Young's modulus and volume per atom of crystals that contain phosphorus

I ran PBE calculations in VASP 6.6.1 for 17 crystals that contain phosphorus, and the table collects the resulting Young's modulus and volume per atom.

| crystal | Young's modulus (GPa) | volume per atom (Å³) |
|---|---|---|
| BaIn2SbP (P6_3mc) | 57 | 33.1 |
| Sc2PI3 (P4/mmm) | 68 | 30.3 |
| K4Li2AsP (Amm2) | 23 | 30.1 |
| In4As3P (P-43m) | 68 | 28.8 |
| InP (wurtzite) | 79 | 26.4 |
| Al4Sb2AsP (Cm) | 88 | 25.9 |
| Al2In2As3P (Pmm2) | 84 | 25.6 |
| La2PN (P4/mmm) | 133 | 23.5 |
| BeCdSn2P4 (I-4) | 95 | 23.0 |
| Sc2PCl3 (P4/mmm) | 89 | 22.9 |
| AlGa2As2P (I-4m2) | 107 | 22.7 |
| Al3AsP2 (I-4m2) | 112 | 21.7 |
| Al4AsP3 (Cm) | 114 | 21.5 |
| AlBP2 (P3m1) | 174 | 16.1 |
| FePCl (Pmn2_1) | 140 | 15.5 |
| CoReP (Pnma) | 280 | 11.9 |
| AlGa2B3P3N3 (P31m) | 281 | 11.9 |

Looking at the Young's modulus, the range runs from 23 GPa for K4Li2AsP up to 281 GPa for AlGa2B3P3N3. In most cases, a crystal whose volume per atom is larger has a Young's modulus that is lower. La2PN and AlGa2As2P are a case where the trend breaks. Although La2PN has the larger volume per atom, at 23.5 Å³ versus 22.7 Å³, its Young's modulus is higher, at 133 GPa versus 107 GPa. One thing to be aware of is that PBE tends to overestimate volumes slightly, and so to underestimate densities slightly.